The density of states near the Fermi level and formation energy of crystals that contain copper

For 13 crystals that contain copper, the density of states near the Fermi level and formation energy were calculated with r2SCAN using GPAW, and the results are gathered in the following table. The mean atomic mass listed in the table is not a result of the calculations but follows directly from the chemical formula.

```
crystal	mean atomic mass (u)	DOS within 0.2 eV of the Fermi level (states/eV per atom)	formation energy (eV/atom)
In2CuGeO6 (P-6m2)	46	0.08	-1.43
Al2CuAg (Pmm2)	56	0.22	-0.05
InCuAg (I4mm)	95	0.23	0.03
Al3Cu2Pt (P4/mmm)	67	0.25	-0.47
CuAg5Sn2 (Pmm2)	105	0.26	0.06
CuAg (C2/m)	86	0.28	0.10
AlCu3 (Cu3Au type)	54	0.28	-0.18
LuCoCuP2 (I-4m2)	72	0.29	-0.77
YCu2Pb (Heusler)	106	0.31	-0.24
Al4NiCu (C2/m)	38	0.39	-0.21
BaCu2As2 (I4/mmm)	83	0.46	-0.61
Cu3Se2 (P-42_1m)	70	0.84	-0.19
TiCu2W (P4mm)	90	1.08	0.18
```

Within this set, TiCu2W has the highest density of states near the Fermi level, at 1.08 states/eV per atom, whereas In2CuGeO6 has the lowest density of states near the Fermi level, at 0.08 states/eV per atom. No clear relation between the mean atomic mass and the density of states near the Fermi level emerges from these results.